# Calculated minimum direct gap and mean nearest-neighbour distance for crystals with the half-Heusler structure

The following table covers 9 crystals with the half-Heusler structure. It shows their calculated minimum direct gap and mean nearest-neighbour distance, obtained with WC in SIESTA.

| crystal | minimum direct gap (eV) | mean nearest-neighbour distance (Å) |
|---|---|---|
| ScAuSn | 1.32 | 2.79 |
| ZrRuTe | 1.15 | 2.73 |
| TiRuTe | 1.34 | 2.65 |
| TiCoBi | 1.65 | 2.58 |
| NbFeSb | 1.13 | 2.56 |
| TaFeSb | 1.45 | 2.56 |
| KLiO | 2.74 | 2.50 |
| ZrNF | 3.70 | 2.24 |
| TiNF | 2.29 | 2.12 |

Most crystals with a larger minimum direct gap have a smaller mean nearest-neighbour distance. This is a tendency, not a strict rule. Not every pair fits. Compare TiRuTe (minimum direct gap 1.34 eV, mean nearest-neighbour distance 2.65 Å) with NbFeSb (minimum direct gap 1.13 eV, mean nearest-neighbour distance 2.56 Å). The minimum direct gap is larger for TiRuTe, and yet the mean nearest-neighbour distance is larger. ScAuSn has the largest mean nearest-neighbour distance in the table, 2.79 Å. At the other end, TiNF has the smallest mean nearest-neighbour distance, 2.12 Å.